Below you'll find 14 crystals of space group P3m1 with their volume per atom and maximum zone-centre phonon frequency without LO shift. These are calculated values. The method was PBE, run in VASP. The mean atomic mass is not a result of the calculations. It follows from the formula.

| crystal | volume per atom (Å³) | max. phonon at Γ, no LO shift (cm⁻¹) | mean atomic mass (u) |
|---|---|---|---|
| Al2GaP3 | 20.861 | 433 | 36.1 |
| ZnGeN2 | 11.987 | 736 | 41.5 |
| TiAlMo | 16.218 | 312 | 56.9 |
| LiAgBrCl | 26.370 | 264 | 57.5 |
| In2CO | 17.080 | 508 | 64.4 |
| Zn6Te2Se3S | 24.930 | 300 | 76.4 |
| CdGeSbN | 22.915 | 615 | 80.2 |
| Cd3Se2S | 28.537 | 256 | 87.9 |
| In4As3P | 28.839 | 294 | 89.4 |
| HgSnPN | 21.897 | 545 | 91.1 |
| Cd2Hg2TeS3 | 28.944 | 267 | 106.2 |
| YbMg2BiSb | 29.342 | 224 | 110.5 |
| Cd2HgTe2Se | 34.299 | 155 | 126.6 |
| ZnPbTe2 | 37.569 | 170 | 131.9 |

ZnPbTe2 comes out with the largest volume per atom, 37.569 Å³. At the other end is ZnGeN2, with 11.987 Å³. Volume per atom and maximum zone-centre phonon frequency without LO shift mostly move in opposite directions. Where the volume per atom is larger, the maximum zone-centre phonon frequency without LO shift is usually lower. CdGeSbN is one case that doesn't fit. Its volume per atom of 22.915 Å³ is larger than the 16.218 Å³ of TiAlMo. Its maximum zone-centre phonon frequency without LO shift of 615 cm⁻¹ is higher than the 312 cm⁻¹ of TiAlMo. The 4 crystals that contain tellurium have a mean volume per atom of 31.436 Å³. The others average 22.405 Å³.